**Zinc-doped crystals: calculated distance to the site's neighbours and maximum gap near the Fermi level**

Here you find 11 zinc-doped crystals with their distance to the site's neighbours and maximum gap near the Fermi level, each calculated with PBE+D3(BJ) in VASP.

```
crystal    crystal structure                      defect  mean distance to neighbours (Å)  max. gap near the Fermi level (eV)
InSe                     R3m  Zn-doped, cell of 28 atoms                             2.52                                0.20
GaInSe2                  R3m  Zn-doped, cell of 28 atoms                             2.46                                0.21
BiSbTe3                  R3m  Zn-doped, cell of 35 atoms                             2.96                                0.42
GaInSeS                  R3m  Zn-doped, cell of 28 atoms                             2.38                                0.58
Sb2TeSeS                 R3m  Zn-doped, cell of 35 atoms                             2.31                                0.62
AuBr                P4_2/ncm  Zn-doped, cell of 32 atoms                             2.71                                0.65
Al4TeSeS2               P3m1  Zn-doped, cell of 32 atoms                             2.62                                0.71
HgS                   P3_221  Zn-doped, cell of 24 atoms                             2.32                                1.10
LiInI2Br2               P2/m  Zn-doped, cell of 24 atoms                             2.77                                1.31
CdMoTeO6             P-42_1m  Zn-doped, cell of 36 atoms                             2.03                                3.05
CdCl2                   R-3m  Zn-doped, cell of 36 atoms                             2.50                                3.46
```

This set of crystals shows no clear link between maximum gap near the Fermi level and distance to the site's neighbours. The maximum gap near the Fermi level is largest for Zn-doped CdCl2, at 3.46 eV, and smallest for Zn-doped InSe, at 0.20 eV. The 5 crystals that contain selenium have a mean maximum gap near the Fermi level of 0.46 eV. The others average 1.67 eV.